# Data on crystals of space group I2_12_12_1 that contain nitrogen: band gap, density, lattice parameter b and lattice parameter c

Calculated with PBEsol in Quantum ESPRESSO, the band gap, density, lattice parameter b and lattice parameter c of 8 crystals of space group I2_12_12_1 that contain nitrogen are set out below.

| crystal | band gap (eV) | density (g/cm³) | b (Å) | c (Å) |
|---|---|---|---|---|
| LaHfNO2 | 2.443 | 8.81 | 5.84 | 8.05 |
| LaGeNO2 | 0.159 | 7.41 | 5.51 | 7.66 |
| LaZrNO2 | 2.204 | 6.60 | 5.85 | 8.12 |
| LaTiNO2 | 1.290 | 6.40 | 5.60 | 7.73 |
| GaInAsN | 0.000 | 6.18 | 5.41 | 10.43 |
| LaTiSe2N | 0.000 | 6.15 | 6.38 | 9.80 |
| LaTiS2N | 0.000 | 5.03 | 6.16 | 9.32 |
| AlCuBrN | 0.189 | 4.73 | 4.89 | 10.96 |

Crystals with a larger lattice parameter c tend to have a lower density. GaInAsN is an exception: its lattice parameter c is larger than that of LaTiS2N (10.43 Å against 9.32 Å), yet its density is higher (6.18 g/cm³ against 5.03 g/cm³). Taking the 4 crystals that contain oxygen separately gives a mean lattice parameter c of 7.89 Å, while the remaining crystals average 10.13 Å. The series LaTiNO2 7.73 Å, LaZrNO2 8.12 Å, LaHfNO2 8.05 Å shows no steady trend in lattice parameter c down the group.